Calculated band gaps are given for 9 crystals that contain oxygen, using HSE03 as implemented in VASP. Crystal structures were relaxed beforehand with r2SCAN. The mean atomic mass is not a calculated result but follows from the formula.

```
crystal      structure  band gap (eV)  mean atomic mass (u)
ZnSO4            F-43m           6.21                  26.9
Ti2GeO6           C222           5.13                  29.4
ScSbO3             R3m           4.43                  42.9
Mg2SiSnO6           Cm           3.66                  29.1
Ba2ZrTiO6         Pmm2           3.62                  51.0
Li2PbO2           C2/c           3.19                  50.6
In2CoAg3O6        C2/m           1.94                  59.0
ScCuSn2O6         Amm2           1.69                  44.2
Mg2Bi3SbO12       Cmm2           1.07                  55.0
```

The largest band gap in the table belongs to ZnSO4 (6.21 eV), the smallest to Mg2Bi3SbO12 (1.07 eV). Crystals with a higher mean atomic mass tend to have a smaller band gap. Compared with ScCuSn2O6, Ba2ZrTiO6 has a higher mean atomic mass (51.0 u versus 44.2 u) and yet a larger band gap (3.62 eV versus 1.69 eV).